# Change in volume per atom and density of states near the Fermi level calculated for point defects in crystals that contain silicon

PBE calculations with the unnamed plane-wave code were performed for 20 point defects in crystals that contain silicon, and the resulting change in volume per atom and density of states near the Fermi level are given in the table.

```
crystal       crystal structure                      defect  change in volume (%)  DOS within 0.4 eV of the Fermi level (states/eV per atom)
TiSi                       Cmmm                    6.25% Ge                  0.85                                                       0.63
Ti3TaSi3Ge                 Pmm2  In-doped, cell of 32 atoms                  1.19                                                       0.61
CrCo2Si                 Heusler  As-doped, cell of 32 atoms                  0.93                                                       0.61
Ti7PtSi8                     Pm  As-doped, cell of 32 atoms                  0.98                                                       0.58
Y2AlSi2                    Immm  As-doped, cell of 35 atoms                  0.29                                                       0.40
Zr3Hf3Pd2Si8                 Pm                    6.25% Al                  0.41                                                       0.40
Zr2HfTiSi4                   Pm                      25% Nb                 -1.89                                                       0.38
Ni5Pd2IrSi8                  Pm                      20% Li                  1.47                                                       0.32
NbSiC2                     P3m1   N-doped, cell of 32 atoms                 -0.65                                                       0.32
Ni5Pt3Si8                    Pm  Fe-doped, cell of 32 atoms                 -0.38                                                       0.29
CoPtSi4                    R-3m                      25% Ga                  1.11                                                       0.28
SiGe5Sn4                   Imm2                      25% Sb                  1.58                                                       0.26
TaSi5C6                    P3m1   N-doped, cell of 48 atoms                 -0.38                                                       0.20
Si13C3                       Pm                    7.69% Sb                  6.79                                                       0.20
ZnSiAs2                     R3m                    14.3% Ga                  0.59                                                       0.18
Si2GeC                   P6_3mc   B-doped, cell of 32 atoms                  0.64                                                       0.15
SiGe6C                     P3m1  Bi-doped, cell of 32 atoms                  3.03                                                       0.14
SiGe4Sn3                   P3m1  Ga-doped, cell of 32 atoms                  0.41                                                       0.13
Si5Sn3                      R3m                        5% P                 -0.30                                                       0.12
Si6GeC5                      Cm                    16.7% Ga                  1.57                                                       0.09
```

With 6.79 %, the change in volume per atom of Si13C3 with 7.69% Sb is the largest in the set. The smallest change in volume per atom, -1.89 %, is calculated for Zr2HfTiSi4 with 25% Nb. For the crystals considered here, density of states near the Fermi level and change in volume per atom vary largely independently of each other.